The table holds calculated volume per atom and formation energy for 19 crystals that contain carbon. The method was PBE, and the program was VASP.

```json
[
  {"crystal": "GeSe4C (C2)", "volume per atom (Å³)": 27.1, "formation energy (eV/atom)": 0.28},
  {"crystal": "Hf5P4C (I4/m)", "volume per atom (Å³)": 17.0, "formation energy (eV/atom)": -1.15},
  {"crystal": "Dy4Fe3C5 (C2/m)", "volume per atom (Å³)": 15.0, "formation energy (eV/atom)": -0.24},
  {"crystal": "Si4GeSnC4 (P3m1)", "volume per atom (Å³)": 13.4, "formation energy (eV/atom)": 0.30},
  {"crystal": "La2Ni2Rh3C4 (Fmmm)", "volume per atom (Å³)": 13.2, "formation energy (eV/atom)": 0.09},
  {"crystal": "Nb4V2C3 (P-3m1)", "volume per atom (Å³)": 13.1, "formation energy (eV/atom)": -0.49},
  {"crystal": "Cr3Pd3C (I-42d)", "volume per atom (Å³)": 13.1, "formation energy (eV/atom)": 0.14},
  {"crystal": "NbSiC2 (Ima2)", "volume per atom (Å³)": 12.4, "formation energy (eV/atom)": 0.14},
  {"crystal": "Ni2W2CS (Pmn2_1)", "volume per atom (Å³)": 12.1, "formation energy (eV/atom)": 0.21},
  {"crystal": "HfTiC2 (Cmmm)", "volume per atom (Å³)": 12.1, "formation energy (eV/atom)": -0.07},
  {"crystal": "Ta2Si3C5 (P3m1)", "volume per atom (Å³)": 12.0, "formation energy (eV/atom)": -0.05},
  {"crystal": "Si5PbC6 (P3m1)", "volume per atom (Å³)": 11.7, "formation energy (eV/atom)": 0.17},
  {"crystal": "HfSi4C5 (P3m1)", "volume per atom (Å³)": 11.6, "formation energy (eV/atom)": -0.15},
  {"crystal": "Nb4WC5 (R-3m)", "volume per atom (Å³)": 11.1, "formation energy (eV/atom)": -0.46},
  {"crystal": "ScCo3C (Pm-3m)", "volume per atom (Å³)": 11.0, "formation energy (eV/atom)": -0.32},
  {"crystal": "Ti3Ta3C4N2 (P4mm)", "volume per atom (Å³)": 10.6, "formation energy (eV/atom)": -1.01},
  {"crystal": "VC (WC type)", "volume per atom (Å³)": 9.3, "formation energy (eV/atom)": -0.14},
  {"crystal": "YMnB3C (Pbam)", "volume per atom (Å³)": 9.2, "formation energy (eV/atom)": -0.46},
  {"crystal": "SiC4 (R3m)", "volume per atom (Å³)": 7.6, "formation energy (eV/atom)": 0.36}
]
```

Sort the crystals by volume per atom. The formation energy then rises and falls without a clear trend. Split the table in two. The 6 crystals that contain silicon have a mean formation energy of 0.13 eV/atom. The rest have -0.28 eV/atom. The formation energy ranges from -1.15 eV/atom for Hf5P4C to 0.36 eV/atom for SiC4. With PBE, volumes usually come out slightly too large, and densities slightly too low.